## Computed degrees of spin polarisation near the Fermi level of selected crystals of space group P-6m2

Listed here are 12 crystals of space group P-6m2 with their degrees of spin polarisation near the Fermi level. The values were calculated with r2SCAN, using VASP. Structural relaxation had been carried out earlier with rev-vdW-DF2. The mean atomic mass requires no calculation beyond the formula itself.

```
crystal   degree of spin polarisation (%)  mean atomic mass (u)
VMoP2I2                                97                 77.11
VWTe2S2                                81                 92.35
ReWSe4                                 87                114.32
CrPI                                  100                 69.96
CrSbI                                  74                100.22
ReMoTe4                                78                132.09
ReMoSe4                                90                 99.67
VMnBr2N2                               72                 48.95
MnTeS                                  40                 71.53
TiReTe4                                31                124.08
ReWTe4                                 78                146.74
MoPI                                   45                 84.61
```

No consistent connection between the mean atomic mass and the degree of spin polarisation near the Fermi level can be seen among these crystals. The degree of spin polarisation near the Fermi level ranges from 31 % for TiReTe4 to 100 % for CrPI.